**Table of band gap, ionisation energy and electron affinity for films with (010) faces**

The table below gives the band gap, ionisation energy and electron affinity of 14 films with (010) faces, all calculated with PBE in GPAW 26.7.0.

| crystal | crystal structure | film | band gap (eV) | ionisation energy (eV) | electron affinity (eV) |
|---|---|---|---|---|---|
| MgZnF4(010) | Cmmm | 13.5 Å | 3.942 | 8.123 | 4.18 |
| Si3Ge(010) | P2_1/m | 3.9 Å, H-capped | 2.828 | 5.578 | 2.75 |
| CsRbLu2Se4(010) | C2/m | 4.2 Å | 2.487 | 4.929 | 2.44 |
| ZrSiN2O(010) | Cc | 8.6 Å | 2.478 | 5.979 | 3.50 |
| Ag2S(010) | Cmcm | 7.4 Å | 1.831 | 5.635 | 3.80 |
| BiSbO4(010) | Cmmm | 7.4 Å | 1.647 | 6.160 | 4.51 |
| MgZnCd2Te4(010) | Cm | 11.5 Å | 1.569 | 5.385 | 3.82 |
| ZnCdHgTe3(010) | Cm | 6.9 Å | 1.289 | 5.123 | 3.83 |
| RbAuBr3(010) | C2/m | 7.5 Å | 1.234 | 6.514 | 5.28 |
| Ga5SbAs4(010) | Cm | 8.3 Å | 1.075 | 4.881 | 3.81 |
| Cs3RbAg2Au6Se6(010) | – | 11 Å, Ag at the surface | 1.040 | 4.585 | 3.54 |
| BiSb3Te4Se2(010) | Cm | 6.3 Å | 0.617 | 4.874 | 4.26 |
| Ge2SnTe2S(010) | Cm | 6.3 Å | 0.561 | 4.767 | 4.21 |
| ZnHg2Te3(010) | Imm2 | 20.6 Å | 0.354 | 4.995 | 4.64 |

Of the crystals listed, MgZnF4(010) has the largest band gap, at 3.942 eV, and ZnHg2Te3(010) the smallest, at 0.354 eV. A higher ionisation energy generally goes with a larger band gap in this table, with some exceptions. Compared with CsRbLu2Se4(010), RbAuBr3(010) has the higher ionisation energy (6.514 eV against 4.929 eV) and yet the smaller band gap (1.234 eV against 2.487 eV).